**Calculated outward shift of the neighbours and defect formation energy for point defects in crystals that contain nickel**

This table contains calculated values of outward shift of the neighbours and defect formation energy for 16 point defects in crystals that contain nickel. The calculations used PBE and were carried out in VASP 6.6.1.

```
crystal    crystal structure                                                       defect  mean outward shift of neighbours (Å)  defect formation energy (eV)
NiN2O6                  Pa-3                                  N vacancy, cell of 35 atoms                                 -0.36                         2.483
NiAs2                   Pa-3                          Ni-on-As antisite, cell of 24 atoms                                 -0.11                         2.232
Co2NiSi6               P-3m1                                 Co vacancy, cell of 35 atoms                                 -0.06                         2.583
Ni2Pd              CdI2 type                          Ni-on-Pd antisite, cell of 27 atoms                                 -0.03                        -0.201
CoNi3Si8               Pm-3m                          Co-on-Ni antisite, cell of 24 atoms                                 -0.03                        -0.585
FeNi3                 I4/mmm                   Ni vacancy (site 1 of 2), cell of 31 atoms                                 -0.03                         1.480
TiNiSi4                 R-3m           Ni-on-Si antisite (10-fold site), cell of 24 atoms                                 -0.02                        -0.339
Fe6NiPt               P4/mmm        Fe vacancy (next to 10 Fe and 4 Pt), cell of 31 atoms                                 -0.02                         1.631
NiPdAs                 P-62m                                 Pd vacancy, cell of 26 atoms                                 -0.01                         0.300
ScNi2Si2              I4/mmm                          Ni-on-Si antisite, cell of 25 atoms                                  0.00                         1.474
Al3Co2Ni               P-3m1  Co-on-Al antisite (next to 6 Co and 2 Ni), cell of 36 atoms                                  0.00                         1.654
CoNiSi4                 R-3m                   Si vacancy (4-fold site), cell of 23 atoms                                  0.02                         1.868
AlNiCuAg               F-43m                          Ag-on-Cu antisite, cell of 32 atoms                                  0.08                         0.428
InNi2SbO6                 R3            Sb-on-Ni antisite (site 2 of 2), cell of 40 atoms                                  0.09                         1.120
NiSbTe4                 P2/m                                 Ni vacancy, cell of 23 atoms                                  0.21                         1.084
NiTe2              CdI2 type                          Te-on-Ni antisite, cell of 27 atoms                                  0.30                         2.399
```

Defect formation energy ranges from -0.585 eV for the Co-on-Ni antisite in CoNi3Si8 to 2.583 eV for the Co vacancy in Co2NiSi6. Defect formation energy and outward shift of the neighbours do not follow each other in any evident way here.

Defect energies are for neutral defects and for atoms exchanged with the pure elements.